# Calculated basal-plane phonon-limited resistivity at 300 K, volume per atom, elastic constant C33 and electron–phonon coupling constant for crystals of space group P4/mmm

Here we turn to 17 crystals of space group P4/mmm. Their basal-plane phonon-limited resistivity at 300 K, volume per atom, elastic constant C33 and electron–phonon coupling constant, as calculated with PBEsol in the unnamed code, are listed in the table that follows.

```json
[
  {"crystal": "TiGa", "basal-plane phonon-limited resistivity at 300 K (μΩ cm)": 12.79, "volume per atom (Å³)": 15.1, "C33 (GPa)": 200.31, "electron–phonon coupling λ": 0.351},
  {"crystal": "TiAlW2", "basal-plane phonon-limited resistivity at 300 K (μΩ cm)": 38.48, "volume per atom (Å³)": 15.4, "C33 (GPa)": 370.44, "electron–phonon coupling λ": 0.395},
  {"crystal": "Zr2TiTaN4", "basal-plane phonon-limited resistivity at 300 K (μΩ cm)": 27.20, "volume per atom (Å³)": 10.9, "C33 (GPa)": 619.59, "electron–phonon coupling λ": 1.479},
  {"crystal": "TaW2Mo", "basal-plane phonon-limited resistivity at 300 K (μΩ cm)": 3.93, "volume per atom (Å³)": 16.0, "C33 (GPa)": 486.30, "electron–phonon coupling λ": 0.180},
  {"crystal": "NbMo2", "basal-plane phonon-limited resistivity at 300 K (μΩ cm)": 4.42, "volume per atom (Å³)": 16.0, "C33 (GPa)": 430.94, "electron–phonon coupling λ": 0.271},
  {"crystal": "ZrHfSiB", "basal-plane phonon-limited resistivity at 300 K (μΩ cm)": 11.52, "volume per atom (Å³)": 16.5, "C33 (GPa)": 350.26, "electron–phonon coupling λ": 0.343},
  {"crystal": "ZrTaSi2", "basal-plane phonon-limited resistivity at 300 K (μΩ cm)": 46.50, "volume per atom (Å³)": 17.7, "C33 (GPa)": 361.61, "electron–phonon coupling λ": 0.720},
  {"crystal": "TaCuIr2", "basal-plane phonon-limited resistivity at 300 K (μΩ cm)": 10.56, "volume per atom (Å³)": 14.2, "C33 (GPa)": 423.90, "electron–phonon coupling λ": 0.140},
  {"crystal": "ZrHfCO", "basal-plane phonon-limited resistivity at 300 K (μΩ cm)": 21.57, "volume per atom (Å³)": 12.0, "C33 (GPa)": 576.74, "electron–phonon coupling λ": 0.834},
  {"crystal": "Ti2AlCu", "basal-plane phonon-limited resistivity at 300 K (μΩ cm)": 24.64, "volume per atom (Å³)": 14.6, "C33 (GPa)": 182.79, "electron–phonon coupling λ": 0.344},
  {"crystal": "CuIr2W", "basal-plane phonon-limited resistivity at 300 K (μΩ cm)": 10.98, "volume per atom (Å³)": 13.8, "C33 (GPa)": 366.82, "electron–phonon coupling λ": 0.541},
  {"crystal": "Zr3HfN4", "basal-plane phonon-limited resistivity at 300 K (μΩ cm)": 11.55, "volume per atom (Å³)": 11.7, "C33 (GPa)": 596.79, "electron–phonon coupling λ": 0.688},
  {"crystal": "ZrTaAl2", "basal-plane phonon-limited resistivity at 300 K (μΩ cm)": 16.43, "volume per atom (Å³)": 17.5, "C33 (GPa)": 183.97, "electron–phonon coupling λ": 0.473},
  {"crystal": "Ta3Ru2W", "basal-plane phonon-limited resistivity at 300 K (μΩ cm)": 49.03, "volume per atom (Å³)": 15.8, "C33 (GPa)": 428.34, "electron–phonon coupling λ": 0.972},
  {"crystal": "NbIrRu2", "basal-plane phonon-limited resistivity at 300 K (μΩ cm)": 10.54, "volume per atom (Å³)": 14.4, "C33 (GPa)": 445.79, "electron–phonon coupling λ": 0.554},
  {"crystal": "Ta3NbC4", "basal-plane phonon-limited resistivity at 300 K (μΩ cm)": 16.19, "volume per atom (Å³)": 11.0, "C33 (GPa)": 780.93, "electron–phonon coupling λ": 0.777},
  {"crystal": "CoMoSi4", "basal-plane phonon-limited resistivity at 300 K (μΩ cm)": 33.55, "volume per atom (Å³)": 12.5, "C33 (GPa)": 504.45, "electron–phonon coupling λ": 0.384}
]
```

The elastic constant C33 ranges from 182.79 GPa for Ti2AlCu up to 780.93 GPa for Ta3NbC4. We can see a general tendency here: where the volume per atom is larger, the elastic constant C33 is mostly lower.

The tendency does not hold for TaW2Mo and CuIr2W. With a larger volume per atom (16.0 Å³ against 13.8 Å³), TaW2Mo still has a higher elastic constant C33 (486.30 GPa against 366.82 GPa). A similar volume per atom does not guarantee a similar elastic constant C33. For Ti2AlCu and NbIrRu2 the volume per atom is 14.6 Å³ and 14.4 Å³, but the elastic constant C33 is 182.79 GPa and 445.79 GPa. Splitting the table into the 3 crystals that contain aluminium and those that do not, we find mean values of the elastic constant C33 of 245.73 GPa and 469.48 GPa respectively.